For 9 crystals that contain antimony, the densities were computed with PBE in VASP 6.6.1, and the results appear in the table. The column of mean atomic masses derived from the formulas, not from the calculations.

| crystal | structure | mean atomic mass (u) | density (g/cm³) |
|---|---|---|---|
| Mg3Pt3SnSb | Pmm2 | 112.33 | 10.046 |
| LaScPd2Sb4 | P4mm | 110.47 | 7.670 |
| BiSb3Te4Se2 | Pm | 124.26 | 6.141 |
| TaPb2SbS6 | C2/m | 90.95 | 6.113 |
| Ga4BiSb3 | Amm2 | 106.64 | 5.737 |
| Ba4Zn2BiSb3 | Cm | 125.43 | 5.587 |
| Ga4SbAs5 | Cm | 77.53 | 5.201 |
| Al2Ga3InSb4As2 | Cm | 84.57 | 4.860 |
| Ga2B2SbN3 | Amm2 | 40.61 | 2.949 |

Among these crystals, Mg3Pt3SnSb had the highest density, at 10.046 g/cm³, and Ga2B2SbN3 the lowest, at 2.949 g/cm³. Where the mean atomic mass was higher, the density was usually higher too.

The tendency did not hold for Ba4Zn2BiSb3 and LaScPd2Sb4. Although Ba4Zn2BiSb3 had the higher mean atomic mass, 125.43 u against 110.47 u, its density was lower (5.587 g/cm³ against 7.670 g/cm³). The lower density of Ba4Zn2BiSb3 came entirely from how much room its atoms took up: 37.278 Å³ per atom, while LaScPd2Sb4 needed only 23.917 Å³. That outweighed the heavier atoms of Ba4Zn2BiSb3, because density is mean atomic mass divided by volume per atom. The mean density was 4.687 g/cm³ for the 4 crystals that contain gallium and 7.111 g/cm³ for the remainder.